# Table of degree of spin polarisation near the Fermi level and density of states near the Fermi level for crystals that contain lanthanum

Calculated values only: degree of spin polarisation near the Fermi level and density of states near the Fermi level of 6 crystals that contain lanthanum, obtained with SIESTA 5.4.2 at the PBE level. All calculations start from structures relaxed with LDA. The mean atomic mass is not a calculated result. It follows directly from the formula.

| crystal | degree of spin polarisation (%) | DOS within 0.2 eV of the Fermi level (states/eV per atom) | mean atomic mass (u) |
|---|---|---|---|
| La2Fe3AuSi4 (P-4m2) | 5.1 | 0.71 | 75.47 |
| La2Co3AuSi4 (P-4m2) | 10.1 | 0.67 | 76.39 |
| La2Mn3AuSi4 (P-4m2) | 18.7 | 0.64 | 75.19 |
| BaLaFe2O6 (Fm-3m) | 46.0 | 0.31 | 48.39 |
| LaCo3B (Pm-3m) | 50.7 | 0.70 | 65.30 |
| La2RuBiO6 (Fm-3m) | 86.8 | 0.37 | 68.39 |

The degree of spin polarisation near the Fermi level mostly runs against the mean atomic mass here, with some exceptions. Not every pair fits. La2RuBiO6 has 68.39 u for the mean atomic mass and BaLaFe2O6 has 48.39 u, but the degree of spin polarisation near the Fermi level of La2RuBiO6 (86.8 %) is higher than that of BaLaFe2O6 (46.0 %).